We use VASP with PBE+D3(BJ) to calculate the mean nearest-neighbour distance, minimum direct gap and formation energy of 17 crystals of space group Amm2. The table shows the results.

| crystal | mean nearest-neighbour distance (Å) | minimum direct gap (eV) | formation energy (eV/atom) |
|---|---|---|---|
| GaAlN2 | 1.826 | 1.627 | -0.59 |
| AlB5As6 | 1.983 | 0.678 | 0.51 |
| AlBP2 | 1.987 | 1.020 | 0.21 |
| Bi4BrCl3O4 | 2.581 | 2.527 | -1.37 |
| AlB5P6 | 1.881 | 0.860 | 0.15 |
| AlB7N8 | 1.464 | 2.821 | -1.11 |
| MgPbO2 | 2.154 | 1.238 | -1.64 |
| MgGeO2 | 1.995 | 1.386 | -1.74 |
| Zn5CdSe6 | 2.371 | 0.478 | -0.32 |
| AlGa2B3P6 | 2.086 | 0.906 | 0.52 |
| Sb2Br5Cl | 2.783 | 2.874 | -0.81 |
| Sn3PbO4 | 2.226 | 1.563 | -1.33 |
| AlB2N3 | 1.546 | 2.650 | -0.71 |
| Al4SbAs2P | 2.437 | 0.687 | -0.32 |
| Ir2Br5Cl | 2.459 | 1.163 | -0.42 |
| Al3B3As4P2 | 2.069 | 0.600 | 0.41 |
| Al2B4SbN5 | 1.524 | 0.625 | -0.12 |

The formation energy and the minimum direct gap mostly move in opposite directions: a higher formation energy usually comes with a smaller minimum direct gap. AlGa2B3P6 does not follow this trend. Its formation energy is higher than that of Zn5CdSe6 (0.52 eV/atom against -0.32 eV/atom), but its minimum direct gap is larger (0.906 eV against 0.478 eV). Sb2Br5Cl and MgGeO2 also break the trend. The formation energy of Sb2Br5Cl is higher (-0.81 eV/atom versus -1.74 eV/atom), yet Sb2Br5Cl has a larger minimum direct gap, 2.874 eV against 1.386 eV. If we split the table, the 3 crystals that contain chlorine reach a mean minimum direct gap of 2.188 eV, and the rest reach 1.224 eV.